For 15 crystals of space group P2/m, density and mean nearest-neighbour distance were calculated with CHGNet 0.3.0, using the chgnet package. The results are collected below. Mean atomic masses are taken from the formulas, not from the calculations.

| crystal | density (g/cm³) | mean nearest-neighbour distance (Å) | mean atomic mass (u) |
|---|---|---|---|
| Co5Ni | 9.05 | 2.4692 | 59 |
| Mn2FeNi | 8.70 | 2.4539 | 56 |
| Fe2CoCu | 8.46 | 2.5112 | 59 |
| CoCuPd2O4 | 7.43 | 1.9433 | 50 |
| Pb8SeS7 | 7.37 | 2.9417 | 123 |
| InCu7O4 | 6.29 | 1.8985 | 52 |
| HfV3O8 | 5.82 | 1.9160 | 38 |
| MnRhP4 | 5.63 | 2.2628 | 47 |
| CsRbBi2F8 | 5.58 | 2.4270 | 66 |
| SiGe3O8 | 5.57 | 1.8533 | 31 |
| Ti6CN5 | 5.28 | 2.1223 | 31 |
| Zr2SiGeO8 | 5.16 | 1.9068 | 34 |
| Si3SnO8 | 5.06 | 1.8246 | 28 |
| TaNbO5 | 4.58 | 1.8751 | 51 |
| TiV3O8 | 4.37 | 1.9245 | 27 |

- Co5Ni and TiV3O8 mark the two ends of the range in density, with 9.05 g/cm³ and 4.37 g/cm³.
- A higher mean atomic mass tends to come with a higher density.
- Compare CsRbBi2F8 and CoCuPd2O4. With 66 u, the mean atomic mass of CsRbBi2F8 is higher than the 50 u of CoCuPd2O4, yet its density, 5.58 g/cm³, is lower than 7.43 g/cm³.
- The lower density of CsRbBi2F8 comes from the room its atoms take up. Each occupies 19.6 Å³ on average, against 11.2 Å³ in CoCuPd2O4. This more than offsets the heavier atoms of CsRbBi2F8, because density is mean atomic mass over volume per atom.